### Effective electron mass, elastic constant C33 and elastic constant C12 of crystals of four elements

I ran PBEsol calculations in the unnamed plane-wave code for 8 crystals of four elements, and the table collects their effective electron mass, elastic constant C33 and elastic constant C12.

```
crystal     structure  electron mass (mₑ)  C33 (GPa)  C12 (GPa)
LuSc2AlO6       P-6m2               0.590        257     173.90
MgGa2GeN4         I-4               0.186        252     139.32
Cs2TaNbO6      P4/mmm               0.403        369      96.17
Ba3ZrPb2O9      P-3m1               0.217        224      81.46
ZnCd5Se3S3       P3m1               0.081         97      44.97
LiAl2AgTe4        I-4               0.168         50      30.31
AlAgSiTe4         I-4               0.409         51      23.27
Cs6Br3ClO        R-3c               0.365         26       7.34
```

On the whole, elastic constant C33 rises with elastic constant C12 in this table, with some exceptions. LuSc2AlO6 does not fit the trend. Compared with Cs2TaNbO6, its elastic constant C12 is higher (173.90 GPa against 96.17 GPa), while its elastic constant C33 is lower (257 GPa against 369 GPa). Of the entries, 4 contain oxygen. Their mean elastic constant C33 is 219 GPa, while the other crystals come to 112 GPa.